The table lists band gap and effective hole mass for 6 single layers that contain iodine. All values were calculated with WC in FLEUR MaX-R8.1. All crystal structures had been relaxed with PBE before these calculations.

| crystal | band gap (eV) | hole mass (mₑ) |
|---|---|---|
| NiI2 | 0.3 | 0.509 |
| MnI2 | 1.1 | 0.533 |
| SnI2 | 2.0 | 1.012 |
| GeI2 | 2.0 | 0.884 |
| InI | 2.1 | 0.282 |
| CdI2 | 2.4 | 0.757 |

Across these rows, effective hole mass and band gap vary without a clear pattern. The band gap ranges from 0.3 eV for NiI2 to 2.4 eV for CdI2.